**Calculated band gap and effective electron mass of crystals that contain oxygen**

For each of 9 crystals that contain oxygen, the file records the band gap and effective electron mass as calculated with WC using SIESTA 5.4.2. Geometry relaxation was done separately with PBEsol, and the resulting structures were used as they stood.

\begin{tabular}{lrr}
\hline
crystal & band gap (eV) & electron mass (mₑ) \\
\hline
SrCaHf2O6 (Pmm2) & 3.8 & 0.73 \\
BaLa2HfO6 (P2\_1/c) & 3.6 & 0.66 \\
HfGeO4 (Pc) & 3.5 & 0.55 \\
LaScAl2O6 (I-42m) & 3.1 & 1.30 \\
SrHf2SnO6 (Pmm2) & 2.8 & 0.70 \\
Ba2SrTi3O9 (Amm2) & 2.0 & 0.64 \\
Ba3ZrSn2O9 (P4/mmm) & 1.3 & 0.24 \\
Sr2HfPbO6 (P4/mmm) & 0.7 & 0.20 \\
Ba4ZrHfPb2O12 (I4/mmm) & 0.4 & 0.18 \\
\hline
\end{tabular}

SrCaHf2O6 has the largest band gap of all entries, at 3.8 eV. At the other end is Ba4ZrHfPb2O12, with 0.4 eV. Crystals with a larger band gap generally also have a larger effective electron mass, although the pattern is not without exceptions. The trend does not hold for BaLa2HfO6 and LaScAl2O6. Although BaLa2HfO6 has the larger band gap of the two (3.6 eV versus 3.1 eV), its effective electron mass of 0.66 mₑ is smaller than that of LaScAl2O6 (1.30 mₑ).